**Bulk modulus, elastic constant C13, Poisson's ratio and elastic constant C11 of crystals of space group P3m1**

The table lists bulk modulus, elastic constant C13, Poisson's ratio and elastic constant C11 for 11 crystals of space group P3m1, calculated with r2SCAN in the unnamed code.

| crystal | bulk modulus (GPa) | C13 (GPa) | Poisson's ratio | C11 (GPa) |
|---|---|---|---|---|
| TaVMoP3 | 205 | 156.4 | 0.2314 | 313.94 |
| AlCuIr | 194 | 115.3 | 0.3125 | 334.58 |
| AlNiCu | 152 | 93.4 | 0.3262 | 239.06 |
| Al2CuRh | 139 | 92.7 | 0.3248 | 212.12 |
| GaIn2P3 | 73 | 39.2 | 0.2717 | 129.74 |
| Al6SbAs5 | 71 | 35.1 | 0.2526 | 134.92 |
| Ga6SbAs5 | 67 | 29.7 | 0.2338 | 131.10 |
| GaIn2As3 | 61 | 32.8 | 0.2726 | 108.15 |
| GaIn5SbAs5 | 55 | 28.9 | 0.2885 | 92.46 |
| In6SbAs5 | 54 | 30.5 | 0.2917 | 94.12 |
| Zn3Te2Se | 54 | 30.4 | 0.2893 | 94.25 |

Here the Poisson's ratio says little about the elastic constant C13. With almost equal Poisson's ratio (0.2314 and 0.2338), TaVMoP3 and Ga6SbAs5 still differ in elastic constant C13, at 156.4 GPa and 29.7 GPa. The highest Poisson's ratio belongs to AlNiCu (0.3262), the lowest to TaVMoP3 (0.2314).